# Energy above the bulk and band gap across sheets that contain indium

Below are 7 sheets that contain indium. For each one, the table gives energy above the bulk and band gap. The values come from rev-vdW-DF2 calculations in Quantum ESPRESSO.

\begin{tabular}{lrrr}
\hline
crystal & form & energy above the bulk (J/m²) & band gap (eV) \\
\hline
Ga2In2SeS3 & single layer & 0.3 & 1.80 \\
ZnIn2S4 & 2 layers & 0.6 & 0.00 \\
In2IBr & 2 layers & 0.3 & 1.48 \\
Zn2In2S5 & single layer & 0.7 & 0.00 \\
In2BrCl & 3 layers & 0.3 & 1.33 \\
InI & 2 layers & 0.3 & 1.77 \\
GaInSeS & single layer & 0.3 & 1.73 \\
\hline
\end{tabular}

Sort the crystals by energy above the bulk. The band gap then mostly falls along the list. So a higher energy above the bulk tends to go with a smaller band gap.